Formation energy and minimum direct gap for a set of crystals of space group Cm that contain phosphorus

For 13 crystals of space group Cm that contain phosphorus, the table gives the formation energy and minimum direct gap as calculated with r2SCAN in GPAW. The mean atomic mass is not a calculated result. It follows from the formula.

| crystal | formation energy (eV/atom) | minimum direct gap (eV) | mean atomic mass (u) |
|---|---|---|---|
| AlIn6As5P2 | −0.424 | 0.615 | 82.3 |
| In5As2P3 | −0.388 | 0.593 | 81.7 |
| AlInAsP | −0.520 | 1.559 | 61.9 |
| Al5InAs5P | −0.598 | 1.879 | 54.6 |
| Al4In2As3P3 | −0.572 | 2.110 | 54.6 |
| Al2InAsP2 | −0.599 | 2.029 | 50.9 |
| Al6SbAs3P2 | −0.583 | 1.930 | 47.5 |
| Al4As2PN | −0.640 | 0.400 | 37.8 |
| ScAl2B5P8 | −0.266 | 0.623 | 25.0 |
| B6AsP5 | −0.408 | 1.519 | 24.6 |
| Al6PN5 | −1.262 | 1.273 | 21.9 |
| Al2B3P2N3 | −0.637 | 1.886 | 19.0 |
| AlB3PN3 | −0.712 | 1.290 | 16.6 |

- Highest value of minimum direct gap: Al4In2As3P3, 2.110 eV. Lowest value: Al4As2PN, 0.400 eV.
- Between the minimum direct gap and the formation energy there is no clear relation in this data.
- With minimum direct gap values of 1.273 eV and 1.290 eV, Al6PN5 and AlB3PN3 are nearly alike in this respect, yet their formation energy is −1.262 eV/atom and −0.712 eV/atom, respectively.